**Computed minimum direct gap, mean nearest-neighbour distance, ionisation energy and energy above the bulk for sheets that contain tin**

Using VASP at the r2SCAN+D3(BJ) level, the minimum direct gap, mean nearest-neighbour distance, ionisation energy and energy above the bulk were worked out for 14 sheets that contain tin, as the table shows.

| crystal | form | minimum direct gap (eV) | mean nearest-neighbour distance (Å) | ionisation energy (eV) | energy above the bulk (J/m²) |
|---|---|---|---|---|---|
| BaSnF4 | 2 layers | 3.8 | 2.321 | 5.918 | 0.295 |
| ZrSn3S8 | single layer | 1.6 | 2.563 | 6.951 | 0.298 |
| HfSn2Se5S | 2 layers | 1.2 | 2.650 | 6.266 | 0.300 |
| SnS2 | 5 layers | 2.1 | 2.569 | 7.008 | 0.303 |
| ZrSn2S6 | 2 layers | 1.7 | 2.560 | 6.938 | 0.304 |
| GeSn3S8 | 2 layers | 1.5 | 2.500 | 6.906 | 0.305 |
| HfSn3S8 | 2 layers | 1.6 | 2.555 | 6.921 | 0.306 |
| SnSe2 | 4 layers | 1.3 | 2.712 | 6.289 | 0.306 |
| HfSnSe2S2 | 2 layers | 1.1 | 2.597 | 6.410 | 0.309 |
| TiSn2Se6 | single layer | 0.8 | 2.635 | 5.996 | 0.311 |
| Zr2PtSnS8 | 2 layers | 1.4 | 2.466 | 6.766 | 0.318 |
| ZrTi2Sn2Se10 | single layer | 0.6 | 2.610 | 5.874 | 0.333 |
| Zr2HfSnS8 | 2 layers | 1.6 | 2.542 | 6.835 | 0.334 |
| SnF4 | 2 layers | 4.6 | 1.950 | 11.328 | 0.493 |

At one end of the range was SnSe2, with a mean nearest-neighbour distance of 2.712 Å. At the other was SnF4, with 1.950 Å. Crystals with a larger mean nearest-neighbour distance mostly had a smaller minimum direct gap. Not every pair followed this tendency. SnS2 had the larger mean nearest-neighbour distance (2.569 Å against 2.466 Å for Zr2PtSnS8), yet its minimum direct gap was larger: 2.1 eV against 1.4 eV.